This table holds gap between filled and empty levels and change in volume per atom for 12 point defects in crystals that contain oxygen, all calculated in the unnamed code at the r2SCAN level.

| crystal | crystal structure | defect | gap between filled and empty levels (eV) | change in volume (%) |
|---|---|---|---|---|
| CaGe2O5 | Pbam | Se-doped, cell of 32 atoms | 1.77 | 6.12 |
| LiO | P6_3/mmc | Ca-doped, cell of 72 atoms | 0.00 | 3.44 |
| MgZnO2 | R-3m | F-doped, cell of 28 atoms | 0.00 | 3.15 |
| LiNbO2 | P6_3/mmc | 2.78% Se | 1.79 | 2.46 |
| ScTaO4 | C2/c | Zr-doped, cell of 24 atoms | 0.00 | 0.66 |
| NbGaO4 | C2/m | 16.7% Zn | 0.39 | 0.64 |
| TaInO4 | P2/c | 3.12% H | 0.37 | 0.46 |
| La2O3 | P-3m1 | F-doped, cell of 30 atoms | 0.00 | 0.40 |
| Zn2In2CdO6 | R3m | Mg-doped, cell of 44 atoms | 1.04 | −0.06 |
| LiNbO3 | R3c | Al-doped, cell of 40 atoms | 0.00 | −0.39 |
| CoSO4 | Cmcm | N-doped, cell of 36 atoms | 0.63 | −0.50 |
| In2CdO4 | spinel | 12.5% Ga | 1.57 | −2.43 |

Within these crystals, gap between filled and empty levels says little about change in volume per atom. With gap between filled and empty levels of 1.77 eV and 1.79 eV, Se-doped CaGe2O5 and LiNbO2 with 2.78% Se are near twins in that respect. In change in volume per atom they differ: 6.12 % and 2.46 %.